## Crystals that contain oxygen, with minimum direct gaps

This table holds calculated minimum direct gaps for 11 crystals that contain oxygen. The method is PBE, and the program is GPAW. The crystal structures were relaxed beforehand with PBEsol, a different method from the one used here. The column with the mean atomic mass needs no calculation. The formula fixes it.

```
crystal    structure  mean atomic mass (u)  minimum direct gap (eV)
LuSc2BiO6     P4/mmm                  57.0                      1.4
KLaSn2O6      P4/mmm                  51.1                      2.1
ZnO         P4_2/mnm                  40.7                      0.8
ZrHfO4          Pmmn                  55.6                      4.2
MgSnO3           R3c                  38.2                      2.6
LiSbSeO          R3m                  55.9                      1.9
Ba2TiSnO6       Amm2                  53.7                      2.8
LiTi2InO6         R3                  31.3                      3.4
SnSeO4          Pnma                  43.6                      2.8
LiLaMo2O8        I-4                  38.8                      3.4
Cu2GeO2         C2/c                  46.3                      1.3
```

Sorting by minimum direct gap does not bring the mean atomic mass into any clear order. The minimum direct gap ranges from 0.8 eV for ZnO up to 4.2 eV for ZrHfO4.